This table collects the calculated maximum atomic spin moment and gap between filled and empty levels of 7 point defects in crystals that contain carbon. SIESTA serves for all calculations, which use PBEsol. A preceding relaxation with PBE provides the crystal structures used here.

| crystal | crystal structure | defect | max. spin moment of an atom (μB) | gap between filled and empty levels (eV) |
|---|---|---|---|---|
| CaMgC4 | Cm | C vacancy (site 4 of 4), cell of 23 atoms | 1.323 | 0.353 |
| Y2CBrN3 | Cmmm | Ge-doped, cell of 28 atoms | 0.316 | 0.345 |
| K2PdC2 | P-3m1 | H interstitial, cell of 31 atoms | 0.358 | 0.131 |
| C | – | As-doped, sheet, cell of 32 atoms | 0.132 | 0.017 |
| SiC | wurtzite | Si vacancy, cell of 47 atoms | 0.323 | 0.000 |
| TiSiC2 | R3m | Ti vacancy, cell of 27 atoms | 0.651 | 0.000 |
| In2CS | R3m | Ti-doped, cell of 28 atoms | 0.675 | 0.000 |

No systematic connection between gap between filled and empty levels and maximum atomic spin moment appears in these data.